All values in the table below are results of calculations with MACE-MPA-0 in MACE. They give the shear modulus and density of 18 crystals of space group P1.

```
crystal,shear modulus (GPa),density (g/cm³)
NiPd5Sn8,30,8.803
AlGa2In2As5,26,4.936
Na2Ga2Si3GeO12,59,3.969
Ba3GeSnB6O16,30,4.452
AlGa2In3As6,25,5.003
NaLi7B4O10,26,2.103
Sc3AlGa4O12,57,4.498
SiGeC2O8,31,2.703
K4Zn3CdO6,24,4.011
Na3AgGe2S6,11,2.845
YAl6InO12,69,4.167
Zn3Al6In,12,4.513
KBa2Na3Sn2O8,30,4.631
TaNb5O15,40,5.175
AlInSiGeO7,67,4.656
AlInP6O18,45,3.007
SiCO4,36,2.307
Li2Sc2SiGe3O12,43,3.658
```

With respect to the shear modulus, the extremes are YAl6InO12 at 69 GPa and Na3AgGe2S6 at 11 GPa. Within this table, the shear modulus and the density show no clear relation. A mean shear modulus of 43 GPa is found for the 13 crystals that contain oxygen, and one of 21 GPa for the rest.